# Calculated values of mean nearest-neighbour distance and minimum optical phonon frequency across crystals of two elements

Below we give the mean nearest-neighbour distance and minimum optical phonon frequency for 10 crystals of two elements, as calculated with PET-MAD-S 1.6+D3(BJ) in UPET. We obtain the mean atomic mass from the chemical formula, not from the calculations.

```
crystal	structure	mean nearest-neighbour distance (Å)	mean atomic mass (u)	min. optical phonon at Γ (cm⁻¹)
OsSi	P2_13	2.369	109.16	111
CO2	P6_222	1.383	14.67	-259
RuAs2	Pnnm	2.443	83.64	132
AlSe	C2/m	2.449	52.98	113
SnO2	P4_2/nmc	2.019	50.24	-70
BaO	P4/nmm	2.585	76.66	109
CaC2	C2/m	1.689	21.37	113
Al4C3	R-3m	1.958	20.57	172
SiSe2	Ibam	2.279	62.01	52
Al2O3	R3m	1.861	20.39	233
```

The highest minimum optical phonon frequency belongs to Al2O3 (233 cm⁻¹) and the lowest minimum optical phonon frequency to CO2 (-259 cm⁻¹). We find no clear trend linking the minimum optical phonon frequency to the mean atomic mass across these crystals. A minus sign in front of a frequency marks it as imaginary. Such a mode means that the crystal is unstable in the structure listed.